This table holds calculated values of the minimum direct gap, surface energy and ionisation energy for 12 films with (11-20) faces. The calculations were done in VASP 6.6.1 at the PBEsol level.

```
crystal,crystal structure,film,minimum direct gap (eV),surface energy (J/m²),ionisation energy (eV)
ScAlN2(11-20),P3m1,5.0 Å,1.813,1.712,4.341
Sn3Te2Se(11-20),P-3m1,8.7 Å,0.564,0.332,4.496
VGaC2(11-20),R3m,9.9 Å,0.700,1.982,4.515
Ga3In2As5(11-20),R3m,6.2 Å,0.595,0.618,4.991
ZnSiCS(11-20),R3m,9.9 Å,1.199,0.894,5.007
CuAgI2(11-20),P3m1,8.6 Å,1.559,0.085,5.033
ZnSiSb2(11-20),R3m,4.3 Å,0.726,0.447,5.096
AlBPN(11-20),P3m1,7.9 Å,1.695,1.433,5.215
AlB4As5(11-20),R3m,3.5 Å,1.483,0.837,5.499
AlTlAsP(11-20),P3m1,4.1 Å,1.886,0.428,5.512
MgTe(11-20),wurtzite,16.0 Å,2.554,0.338,5.888
ZnS(11-20),P6_3mc,9.5 Å,2.558,0.502,6.114
```

There is a general tendency for the ionisation energy to be higher in crystals whose minimum direct gap is larger. Not every pair follows this. Although ScAlN2(11-20) has a larger minimum direct gap than ZnSiSb2(11-20) (1.813 eV against 0.726 eV), its ionisation energy is lower (4.341 eV against 5.096 eV). For the ionisation energy, the two extremes are ZnS(11-20), at 6.114 eV, and ScAlN2(11-20), at 4.341 eV.